Table: density and volume per atom for crystals of space group I4/mmm

Below are 11 crystals of space group I4/mmm with their density and volume per atom, each calculated in MACE using MACE-MPA-0.

| crystal | density (g/cm³) | volume per atom (Å³) |
|---|---|---|
| Ta8Au | 16.7 | 18.2 |
| LuAu2 | 15.6 | 20.2 |
| WMo2 | 13.2 | 15.8 |
| Fe2Pt | 12.7 | 13.4 |
| Hf2TiC2O | 10.6 | 11.6 |
| ThRu2Ge2 | 10.4 | 18.4 |
| FeNi2 | 8.5 | 11.3 |
| Nb | 8.4 | 18.4 |
| Ce2TeO2 | 6.9 | 21.0 |
| Cs2AuF4 | 5.6 | 23.0 |
| Al8Co | 3.3 | 15.3 |

The density and the volume per atom show no clear relation here. Density is mean atomic mass over volume per atom. The factor 1.6605 converts u per Å³ into g/cm³. The largest volume per atom belongs to Cs2AuF4 (23.0 Å³), the smallest to FeNi2 (11.3 Å³).